## Values of maximum atomic spin moment, outward shift of the neighbours, gap between filled and empty levels and maximum shift of a host atom for point defects in crystals that contain selenium

The table lists maximum atomic spin moment, outward shift of the neighbours, gap between filled and empty levels and maximum shift of a host atom for 8 point defects in crystals that contain selenium. All values were calculated with PBEsol in VASP.

| crystal | crystal structure | defect | max. spin moment of an atom (μB) | mean outward shift of neighbours (Å) | gap between filled and empty levels (eV) | max. shift of a host atom (Å) |
|---|---|---|---|---|---|---|
| Cd2SeS | P3m1 | Cd vacancy (next to 1 S and 3 Se), cell of 31 atoms | 0.02 | -0.2 | 0.000 | 0.204 |
| Sb2Te2Se | – | Sb vacancy, sheet, cell of 34 atoms | 0.06 | -0.1 | 0.000 | 0.174 |
| Zn3HgTe2Se2 | Pmm2 | Zn vacancy (site 3 of 3), cell of 31 atoms | 0.00 | -0.2 | 0.000 | 0.259 |
| CaSeO4 | I4_1/a | Ca vacancy, cell of 23 atoms | 0.21 | 0.0 | 0.000 | 0.167 |
| MnCdSe2 | C2/m | Cd-on-Mn antisite, cell of 32 atoms | 4.18 | 0.1 | 0.143 | 0.097 |
| Mg3Te2Se | I-4m2 | Mg vacancy (next to 4 Te), cell of 29 atoms | 0.21 | -0.3 | 0.181 | 0.392 |
| Mn2SeS | R-3m | Se-on-S antisite, cell of 28 atoms | 4.01 | 0.1 | 0.198 | 0.113 |
| In2Se3 | P6_1 | Se-on-In antisite (4-fold site), cell of 30 atoms | 0.26 | 0.0 | 0.260 | 0.132 |

The table shows a tendency. As the outward shift of the neighbours grows, the maximum shift of a host atom mostly falls. The maximum shift of a host atom ranges from 0.097 Å for the Cd-on-Mn antisite in MnCdSe2 to 0.392 Å for the Mg vacancy in Mg3Te2Se. Averaged over the 3 crystals that contain tellurium, the maximum shift of a host atom is 0.275 Å. Averaged over the others, it is 0.143 Å.